This record gives calculated band gap and effective hole mass for 9 crystals of three elements. The calculations were run in GPAW with PW91. The crystal structures had been relaxed with LDA beforehand.

```
crystal          band gap (eV)  hole mass (mₑ)
Si4GeSn5 (Imm2)            0.4             0.1
Zn6TeSe5 (R3)              1.3             0.3
Al3As2P (Imm2)             1.5             0.3
MgZnSe2 (R3m)              1.8             0.3
LaAlO3 (P3m1)              2.6             1.2
LaLuO3 (P3m1)              4.1             1.2
LaScO3 (P3m1)              3.6             2.1
K3NaS2 (Fd-3m)             1.9             2.7
Sr2CaF6 (P-3m1)            7.3             3.2
```

Crystals with a larger band gap generally had a larger effective hole mass as well. LaLuO3 and K3NaS2 went against this trend. LaLuO3 had the larger band gap of the two (4.1 eV against 1.9 eV), yet its effective hole mass was smaller: 1.2 mₑ against 2.7 mₑ. Sr2CaF6 came out with the largest band gap, 7.3 eV. At the other end, Si4GeSn5 gave 0.4 eV.